### Table: density and volume per atom of crystals that contain tin

We look at 11 crystals that contain tin. Their density and volume per atom were calculated with MS2. The code was VASP 6.6.1. Note on the mass column: it is taken from the formula, not from the calculations.

```
crystal        structure  density (g/cm³)  mean atomic mass (u)  volume per atom (Å³)
In2Sn       antifluorite              6.5                   116                29.860
Sn3Pb              I-42d              8.4                   141                27.798
SnPbSe2             R-3m              7.3                   121                27.575
ZnSn3           P6_3/mmc              7.5                   105                23.371
Si3Sn              P-4m2              3.6                    51                23.311
CoCuAu4Sn2          I4mm             14.0                   143                16.982
Co5CuSn6           P-3m1              8.9                    89                16.650
SnPbF4            P4/mmm              6.8                    67                16.372
ScTaSn2O6         P4/mmm              7.0                    56                13.211
Si5GeSnC5             R3              4.3                    33                12.570
Hf2SiSnO8             P2              8.1                    53                10.761
```

In2Sn has the largest volume per atom, at 29.860 Å³. Hf2SiSnO8 has the smallest, at 10.761 Å³. Mean atomic mass and volume per atom tend to go together. Where the mean atomic mass is higher, the volume per atom is usually larger too. Compare CoCuAu4Sn2 with In2Sn. CoCuAu4Sn2 has the higher mean atomic mass: 143 u against 116 u. Its volume per atom is smaller, though: 16.982 Å³ against 29.860 Å³. 3 crystals here contain silicon. Their mean volume per atom is 15.547 Å³. For the others, it is 21.477 Å³. The mean atomic mass of Sn3Pb is 141 u. For CoCuAu4Sn2, it is 143 u, nearly the same. But the volume per atom values are 27.798 Å³ and 16.982 Å³.